## Volume per atom and density of crystals of space group Cm that contain nitrogen

This table brings together 12 crystals of space group Cm that contain nitrogen and reports their volume per atom and density, which we compute with r2SCAN in VASP. We derive the mean atomic mass from the formula rather than from the calculations.

| crystal | mean atomic mass (u) | volume per atom (Å³) | density (g/cm³) |
|---|---|---|---|
| In6AsN5 | 69 | 17.400 | 6.63 |
| Al3InN4 | 31 | 11.575 | 4.52 |
| Zr2HfN3 | 67 | 11.882 | 9.39 |
| TaNb3N4O4 | 48 | 13.508 | 5.94 |
| Y3Ga2In3N8 | 54 | 12.784 | 7.00 |
| Ta3Nb4VN8 | 67 | 10.591 | 10.56 |
| YAlGaInN4 | 45 | 13.821 | 5.35 |
| Zr2HfMoN4 | 64 | 11.764 | 9.05 |
| ZrTa3Nb2N3 | 96 | 13.738 | 11.58 |
| Hf5P3CN | 101 | 15.718 | 10.68 |
| ScAl3B2N6 | 19 | 10.223 | 3.13 |
| Al2In4AsPN4 | 56 | 17.200 | 5.43 |

ZrTa3Nb2N3 has the highest density in the table, 11.58 g/cm³, and ScAl3B2N6 the lowest, 3.13 g/cm³. The density and the mean atomic mass mostly rise together in this table.

Compare Zr2HfMoN4 with In6AsN5: the density of Zr2HfMoN4, 9.05 g/cm³, exceeds that of In6AsN5, 6.63 g/cm³, yet the mean atomic mass of Zr2HfMoN4, 64 u, is lower than the 69 u of In6AsN5. Although its atoms are heavier, In6AsN5 is less dense than Zr2HfMoN4. The reason is the volume per atom, which is 17.400 Å³ for In6AsN5 and 11.764 Å³ for Zr2HfMoN4. Of the crystals in the table, 4 contain aluminium. Their mean density is 4.61 g/cm³, against 8.85 g/cm³ for the remainder.